Crystals of three elements: calculated longitudinal speed of sound and Young's modulus

Below are 11 crystals of three elements with their longitudinal speed of sound and Young's modulus, as calculated using Quantum ESPRESSO 7.5 with PBE.

| crystal | structure | longitudinal speed of sound (km/s) | Young's modulus (GPa) |
|---|---|---|---|
| Si2As2O | Cmc2_1 | 4.49 | 67 |
| VFeSb | half-Heusler | 5.52 | 158 |
| YNiBi | half-Heusler | 4.09 | 122 |
| Al2RhIr | P4/mmm | 5.65 | 250 |
| Hf3NbC4 | Pm-3m | 6.71 | 470 |
| LiIn2Rh | Heusler | 4.16 | 99 |
| YSc2N3 | I4/mmm | 8.62 | 326 |
| AgBiO2 | Pmc2_1 | 2.67 | 34 |
| BiVO4 | Cmmm | 5.80 | 158 |
| SiSnC2 | I-42d | 7.86 | 302 |
| CsSrCl3 | Cmcm | 2.99 | 20 |

Of all entries, Hf3NbC4 has the highest Young's modulus at 470 GPa, while CsSrCl3 has the lowest at 20 GPa. Crystals with a higher longitudinal speed of sound mostly have a higher Young's modulus as well, though not in every case.

Against the tendency, Si2As2O shows a higher longitudinal speed of sound than YNiBi (4.49 km/s vs. 4.09 km/s), while its Young's modulus is lower (67 GPa vs. 122 GPa). Splitting the table, the 3 crystals that contain oxygen average 86 GPa in Young's modulus, while the remaining ones average 218 GPa.